## Calculated distance to the site's neighbours and change in volume per atom of point defects in crystals that contain silicon

The table lists the distance to the site's neighbours and change in volume per atom of 12 point defects in crystals that contain silicon. All values were calculated with MACE-MPA-0 in MACE.

| crystal | crystal structure | defect | mean distance to neighbours (Å) | change in volume (%) |
|---|---|---|---|---|
| ZnSiN2 | P3m1 | Mg-doped, cell of 36 atoms | 2.02 | 0.18 |
| Si3Ge5 | P3m1 | Al-doped, cell of 32 atoms | 2.46 | 0.30 |
| TiSi2 | Fddd | 6.25% Mg | 2.75 | 0.63 |
| WSiGe | P4/mmm | 12.5% Zn | 2.69 | 0.71 |
| NiSi | P2_13 | Ga-doped, cell of 32 atoms | 2.47 | 0.77 |
| Si5GeN8 | R-3m | O-doped, cell of 28 atoms | 1.98 | 0.90 |
| WMoSi3Ge | P4mm | Nb-doped, cell of 24 atoms | 2.66 | 0.94 |
| Si4Ge3Sn5 | P3m1 | 20% Sb | 2.74 | 1.01 |
| YNi2Si2 | I4/mmm | Al-doped, cell of 25 atoms | 2.47 | 1.14 |
| SiO2 | P4_12_12 | 6.25% C | 1.79 | 2.37 |
| TaSiC2 | P-4m2 | P-doped, cell of 32 atoms | 2.31 | 2.90 |
| SiC | Cm | 8.33% Sb | 2.15 | 4.27 |

The change in volume per atom is largest for SiC with 8.33% Sb (4.27 %) and smallest for Mg-doped ZnSiN2 (0.18 %). In this table, the change in volume per atom does not follow the distance to the site's neighbours in any clear way.